Each row of the table is one of 14 films that contain zirconium. The columns give the electron affinity and mean nearest-neighbour distance. All entries were obtained with PBEsol in the unnamed plane-wave code.

```
crystal,crystal structure,film,electron affinity (eV),mean nearest-neighbour distance (Å)
Zr5Ti5S2O18(100),–,"10 Å, S at the surface",4.83,1.957
ZrInAgTe3(010),P2_1/m,4.1 Å,4.39,2.753
ZrTiO4(100),Pmma,3.9 Å,4.23,1.891
Zr2AuIrSn2(11-20),R3m,4.5 Å,4.03,2.624
ZrGe2O6(11-20),P-31m,9.8 Å,4.01,1.876
ZrTiPb2O6(010),Amm2,4.0 Å,3.64,1.979
Zr2TaSiC4(11-20),P3m1,6.8 Å,3.35,1.991
ZrSiO4(001),I4_1/a,10.5 Å,3.33,1.734
ZrHfC2(10-10),R-3m,3.8 Å,3.25,2.161
Sr2ZrTiO6(100),I4/m,8.4 Å,3.11,2.039
ZrSeO(001),P2_13,11.6 Å,3.08,2.218
ZrSiC2(10-10),P6_3mc,5.7 Å,2.95,1.901
Li2MgZrO4(100),I-4m2,8.4 Å,1.52,2.040
Ba2ZrO4(100),I4/mmm,10.4 Å,1.08,2.221
```

Sorting the crystals by mean nearest-neighbour distance does not put them in any clear order of electron affinity.